### Calculated elastic constant C11, Fermi velocity and elastic constant C12 of crystals of two elements

For 13 crystals of two elements, the elastic constant C11, Fermi velocity and elastic constant C12 were calculated with PBE+D3 in CP2K. The results follow.

| crystal | structure | C11 (GPa) | mean Fermi velocity (×10⁵ m/s) | C12 (GPa) |
|---|---|---|---|---|
| BaLi2 | P6/mmm | 18.27 | 4.7 | 6 |
| SrCd | CsCl type | 37.01 | 5.8 | 16 |
| SrTl | CsCl type | 33.78 | 7.9 | 18 |
| BaHg | CsCl type | 39.93 | 6.6 | 19 |
| Li3Zn | Fm-3m | 25.66 | 7.7 | 20 |
| Li3In | Fm-3m | 31.79 | 8.7 | 21 |
| Li3Ga | Fm-3m | 34.68 | 8.4 | 22 |
| Li3Pb | Fm-3m | 37.18 | 9.0 | 22 |
| LuS | rock salt | 279.58 | 9.5 | 23 |
| CdSe | rock salt | 125.76 | 4.2 | 41 |
| LaHg | CsCl type | 72.99 | 3.5 | 49 |
| InSe | P6_3/mmc | 35.14 | 6.0 | 50 |
| BaSb2 | P6/mmm | 65.08 | 4.9 | 53 |

At the two ends of the range in Fermi velocity stand LuS, with 9.5 ×10⁵ m/s, and LaHg, with 3.5 ×10⁵ m/s. The data give no clear trend of elastic constant C12 with Fermi velocity.